## Calculated transverse speed of sound, Poisson's ratio and longitudinal speed of sound, crystals that contain rhodium

This data set holds 17 crystals that contain rhodium with their transverse speed of sound, Poisson's ratio and longitudinal speed of sound, all calculated with SevenNet-0 using SevenNet.

```
crystal     structure  transverse speed of sound (km/s)  Poisson's ratio  longitudinal speed of sound (km/s)
Al2CoRh       Heusler                              2.48             0.39                                5.92
AlRh        CsCl type                              2.58             0.38                                5.90
Al2NiRh        P4/mmm                              2.23             0.41                                5.69
Al4AgRhRu2       R-3m                              2.34             0.39                                5.48
Co13Rh3          Cmm2                              2.47             0.37                                5.46
NiCuRh           P3m1                              2.54             0.35                                5.33
TiCoRhRu         Pmmm                              2.09             0.41                                5.29
AlRhMo           Pmmm                              1.94             0.42                                5.23
Al2RhIr        P4/mmm                              1.96             0.41                                5.07
PtRhMo2          Pmm2                              2.06             0.40                                5.04
Co4Rh3Ru5          C2                              2.00             0.41                                5.03
Rh2W             Cmcm                              1.97             0.41                                5.01
TaCo2Rh        P4/mmm                              2.06             0.39                                4.82
Ni2Pt2RhRu         C2                              2.00             0.39                                4.79
LiScRhSb        F-43m                              1.69             0.42                                4.54
InRh        CsCl type                              1.90             0.39                                4.44
RhSb3            Im-3                              1.66             0.39                                3.91
```

At the two ends of the range of longitudinal speed of sound stood Al2CoRh with 5.92 km/s and RhSb3 with 3.91 km/s. Where the transverse speed of sound was higher, the longitudinal speed of sound was mostly higher too. Not every pair followed it. TaCo2Rh had a higher transverse speed of sound than AlRhMo (2.06 km/s against 1.94 km/s), but a longitudinal speed of sound of 4.82 km/s, which was lower than the 5.23 km/s of AlRhMo. Of the crystals in the table, 6 contain aluminium. Their mean longitudinal speed of sound was 5.55 km/s, against 4.88 km/s for the others.

Some of the crystals listed here exist only on paper. The calculations did not establish whether each of them can be made.